### Films with (110) faces: maximum atomic spin moment and density of states near the Fermi level

Tabulated are calculated maximum atomic spin moment and density of states near the Fermi level (LDA, SIESTA) for 11 films with (110) faces. All crystal structures had been relaxed with PBEsol prior to these calculations.

\begin{tabular}{lrrrr}
\hline
crystal & crystal structure & film & max. spin moment of an atom (μB) & DOS within 0.2 eV of the Fermi level (states/eV per atom) \\
\hline
MnAu4(110) & I4/m & 9.1 Å & 3.9 & 0.40 \\
FeCo(110) & CsCl type & 11.9 Å & 2.8 & 0.73 \\
CoNiSi2(110) & Pmm2 & 4.3 Å & 0.0 & 0.77 \\
TiCo(110) & CsCl type & 6.2 Å & 0.0 & 0.77 \\
Al2CoCu(110) & P4/mmm & 4.0 Å & 0.3 & 0.82 \\
Mn2AlW(110) & Heusler & 8.3 Å & 1.8 & 0.89 \\
TiCo2Sn(110) & Heusler & 8.5 Å & 0.1 & 0.92 \\
Fe2PdPt(110) & Pmmm & 8.7 Å & 3.1 & 0.93 \\
Fe3Sn(110) & Fm-3m & 8.4 Å & 2.6 & 0.96 \\
Fe2Ni(110) & Cmme & 3.5 Å & 2.8 & 1.13 \\
AlCo2Rh(110) & Pmmm & 8.4 Å & 1.4 & 1.32 \\
\hline
\end{tabular}

Across the table, the density of states near the Fermi level gives little indication of the maximum atomic spin moment. TiCo2Sn(110) and Fe2PdPt(110) have nearly the same density of states near the Fermi level (0.92 states/eV per atom and 0.93 states/eV per atom) but clearly different maximum atomic spin moments (0.1 μB and 3.1 μB). Crystals that contain cobalt (6 in total) average 0.8 μB in maximum atomic spin moment, the others 2.8 μB.